## Effective electron mass and band gap for crystals that contain sodium

The table below lists the effective electron mass and band gap of 8 crystals that contain sodium. All values were calculated with r2SCAN in GPAW. Before these calculations, the crystal structures had been relaxed with a different method, PBEsol.

\begin{tabular}{lrrr}
\hline
crystal & structure & electron mass (mₑ) & band gap (eV) \\
\hline
Cs2NaLuCl6 & Fm-3m & 1.15 & 6.03 \\
NaLuC4 & Cm & 0.82 & 2.52 \\
NaLi2F3 & P2/m & 0.72 & 8.56 \\
NaLuS2 & R-3m & 0.50 & 2.63 \\
NaHf2BiO6 & P4/mmm & 0.45 & 2.54 \\
RbK3Na4Te4 & P-43m & 0.28 & 2.58 \\
Na2Zn2SiSe & P4mm & 0.14 & 0.56 \\
BaNaAs & P-6m2 & 0.11 & 0.46 \\
\hline
\end{tabular}

There is a tendency here: a larger effective electron mass usually goes along with a larger band gap. NaLuC4 and NaLuS2 go against this. With 0.82 mₑ, NaLuC4 has the larger effective electron mass (for NaLuS2 it is 0.50 mₑ), but the band gap of NaLuC4, 2.52 eV, is smaller than that of NaLuS2, 2.63 eV. Of all the crystals in the table, NaLi2F3 has the largest band gap, 8.56 eV, and BaNaAs has the smallest, 0.46 eV.